For 8 crystals that contain titanium I ran PBE+D3(BJ) calculations in VASP 6.6.1. The table gives the resulting volume per atom and minimum direct gap.

| crystal | structure | volume per atom (Å³) | minimum direct gap (eV) |
|---|---|---|---|
| TiPbI6 | R3 | 38.31 | 0.87 |
| ZrTiI8 | P2 | 38.15 | 1.11 |
| TiBr2Cl2 | Cmmm | 35.29 | 0.47 |
| Zr2HfTiS8 | Amm2 | 22.05 | 1.11 |
| TiSn4S10 | P-3m1 | 21.71 | 0.59 |
| TiBrN | Pmmn | 18.10 | 0.58 |
| TiSO | P-4m2 | 17.38 | 0.95 |
| HfTi3N4Cl4 | Cmm2 | 17.18 | 0.81 |

The volume per atom and the minimum direct gap show no clear connection here. For Zr2HfTiS8 and TiSn4S10 the volume per atom is almost equal (22.05 Å³, 21.71 Å³). Their minimum direct gaps differ clearly, 1.11 eV and 0.59 eV.